### The bulk modulus and mean nearest-neighbour distance of crystals of space group Cm that contain carbon

Using UPET 0.3.1, the bulk modulus and mean nearest-neighbour distance of 11 crystals of space group Cm that contain carbon were calculated with PET-MAD-S 1.6. The results are set out in the table below.

<table>
<tr><th>crystal</th><th>bulk modulus (GPa)</th><th>mean nearest-neighbour distance (Å)</th></tr>
<tr><td>ZrHf5C3N3</td><td>215</td><td>2.28</td></tr>
<tr><td>Ta4WMoC2N4</td><td>287</td><td>2.07</td></tr>
<tr><td>SiGe6Sn4C</td><td>63</td><td>2.31</td></tr>
<tr><td>Si2Ge3C7</td><td>126</td><td>1.73</td></tr>
<tr><td>Ag3Te2C3SN3</td><td>24</td><td>1.62</td></tr>
<tr><td>Hf4TaNb2C7</td><td>245</td><td>2.25</td></tr>
<tr><td>Ge9C</td><td>75</td><td>2.27</td></tr>
<tr><td>Si5PbC6</td><td>194</td><td>1.91</td></tr>
<tr><td>Nb3W3C5</td><td>246</td><td>2.15</td></tr>
<tr><td>Si4SnC5</td><td>195</td><td>1.91</td></tr>
<tr><td>ZrHf5CN5</td><td>223</td><td>2.26</td></tr>
</table>

Ordering the crystals by bulk modulus does not bring any evident order to their mean nearest-neighbour distance.